# Crystals of space group P31m: lattice parameter c and elastic constant C12

Calculations with r2SCAN in the unnamed plane-wave code gave the lattice parameter c and elastic constant C12 of 16 crystals of space group P31m, which are collected in the table.

| crystal | c (Å) | C12 (GPa) |
|---|---|---|
| Al5GaN6 | 5.02 | 137 |
| Al3Ga2InN6 | 5.19 | 131 |
| In5BN6 | 5.43 | 119 |
| Al6AsN5 | 5.19 | 116 |
| AlIn5N6 | 5.60 | 114 |
| GaIn5N6 | 5.63 | 114 |
| Si2SnC | 6.11 | 63 |
| Al5InP6 | 6.43 | 59 |
| AlGa2In3P6 | 6.62 | 51 |
| Cd5HgSeS5 | 6.83 | 50 |
| GaIn5P6 | 6.76 | 50 |
| Al5GaAs6 | 6.59 | 50 |
| MgCd5SeS5 | 6.78 | 49 |
| Al3Ga2InAs6 | 6.66 | 48 |
| AlGa2In3As6 | 6.86 | 43 |
| Si2GeSn | 6.72 | 41 |

The data indicate that a lower elastic constant C12 is usually found alongside a larger lattice parameter c. An exception is found in Cd5HgSeS5 and Al3Ga2InAs6: the lattice parameter c of Cd5HgSeS5 is larger (6.83 Å against 6.66 Å), but its elastic constant C12 of 50 GPa is higher than the 48 GPa of Al3Ga2InAs6. The calculations do not establish that every one of these crystals can be produced. Some of them exist only on paper.